**Calculated minimum direct gaps of crystals that contain germanium**

This table collects calculated minimum direct gaps for 12 crystals that contain germanium, obtained with r2SCAN+D3(BJ) as implemented in VASP. Before these calculations, all structures had been relaxed with PBE. The column of mean atomic mass derives from the chemical formula rather than from the calculations.

| crystal | minimum direct gap (eV) | mean atomic mass (u) |
|---|---|---|
| Si3GeO8 (P2/m) | 4.165 | 23.74 |
| Si2GeO6 (C2) | 5.240 | 24.98 |
| Si2GeN4 (Pm) | 4.004 | 26.40 |
| MgGeO3 (C2/c) | 3.295 | 28.99 |
| Si3Ge3N8 (Imm2) | 2.567 | 29.59 |
| Zn3Si2GeN6 (P31m) | 0.289 | 34.08 |
| SiGe2SnO8 (P2/m) | 2.075 | 35.00 |
| SiGe5N8 (Pm) | 2.817 | 35.95 |
| ZnCdGe2O6 (R3) | 2.414 | 41.90 |
| KNaGeAs2 (Ima2) | 0.963 | 56.91 |
| ZnGeAs2 (I-42d) | 0.330 | 71.96 |
| K2Hg3Ge2S8 (C2) | 2.358 | 72.11 |

Among these crystals, the largest minimum direct gap belongs to Si2GeO6, at 5.240 eV, and the smallest to Zn3Si2GeN6, at 0.289 eV. In general, a higher mean atomic mass goes with a smaller minimum direct gap in this table, though not in every case.

One case against the tendency: K2Hg3Ge2S8, with a higher mean atomic mass than Zn3Si2GeN6 (72.11 u against 34.08 u), has a minimum direct gap of 2.358 eV, which is larger than the 0.289 eV of Zn3Si2GeN6. In the data for ZnCdGe2O6 and SiGe2SnO8, too, the tendency does not hold. The mean atomic mass is higher for ZnCdGe2O6 (41.90 u) than for SiGe2SnO8 (35.00 u), yet the minimum direct gap of ZnCdGe2O6 is larger, with 2.414 eV against 2.075 eV. Taking only the 3 crystals that contain zinc, the mean minimum direct gap comes to 1.011 eV. The remaining crystals give 3.054 eV. For ZnGeAs2 and K2Hg3Ge2S8, the mean atomic mass is nearly identical (71.96 u, 72.11 u), while the minimum direct gap is 0.330 eV and 2.358 eV respectively.